## Crystals of space group P-31m: density of states near the Fermi level and formation energy

None of the values below were measured. The density of states near the Fermi level and formation energy of these 7 crystals of space group P-31m were calculated with PBE in CP2K 2026.2. The column for mean atomic mass is the exception here: it is read off the formula, not computed.

```
crystal  DOS within 0.2 eV of the Fermi level (states/eV per atom)  formation energy (eV/atom)  mean atomic mass (u)
CrP2O6                                                       0.338                     -1.7242                  23.3
Ta2N                                                         0.360                     -1.0098                 125.3
Nb2N                                                         0.403                     -0.9897                  66.6
Ta2C                                                         0.368                     -0.6531                 124.6
Mo2C                                                         0.669                     -0.1387                  68.0
W2C                                                          0.584                     -0.0753                 126.6
Cr2C                                                         1.025                     -0.0657                  38.7
```

Looking at formation energy alone, Cr2C leads with -0.0657 eV/atom, and CrP2O6 trails with -1.7242 eV/atom. Where the density of states near the Fermi level is higher, the formation energy is mostly higher too. Not every pair fits. With a density of states near the Fermi level of 0.403 states/eV per atom, Nb2N is ahead of Ta2C at 0.368 states/eV per atom, but its formation energy of -0.9897 eV/atom is lower than the -0.6531 eV/atom of Ta2C. Along Cr2C -0.0657 eV/atom, Mo2C -0.1387 eV/atom, W2C -0.0753 eV/atom, with a single element moving down its group, the formation energy shifts back and forth rather than in one direction. Split the table in two. The 4 crystals that contain carbon average -0.2332 eV/atom in formation energy, the remainder -1.2412 eV/atom.